# Minimum direct gaps of crystals of space group R32 that contain oxygen

For 10 crystals of space group R32 that contain oxygen we compute the minimum direct gaps with PBE0@PBE, using GPAW, and collect the results in the table below. Before these calculations, we relax the crystal structures with PBEsol. The column of mean atomic masses follows from the formulas and owes nothing to the calculations.

```
crystal    minimum direct gap (eV)  mean atomic mass (u)
KLiBi2O6                       1.5                  56.0
InBiO3                         3.5                  74.4
MgSnO3                         4.8                  38.2
AlInO3                         5.2                  38.0
MgGeO3                         5.6                  29.0
SrZrGa2O6                      5.8                  41.4
CaZrGa2O6                      6.1                  36.7
MgHfO3                         7.3                  50.2
MgSiO3                         8.0                  20.1
KBe2BO3F2                      8.8                  17.1
```

KBe2BO3F2 shows the largest minimum direct gap in the table (8.8 eV), while KLiBi2O6 shows the smallest (1.5 eV). As a rule, though not without exception, the crystals with the higher mean atomic mass show the smaller minimum direct gap. Compare MgHfO3 with AlInO3. The mean atomic mass of MgHfO3 is higher (50.2 u against 38.0 u), while its minimum direct gap is larger (7.3 eV against 5.2 eV). We see a steady fall in the minimum direct gap when a single element moves down its group: MgSiO3 8.0 eV, MgGeO3 5.6 eV, MgSnO3 4.8 eV.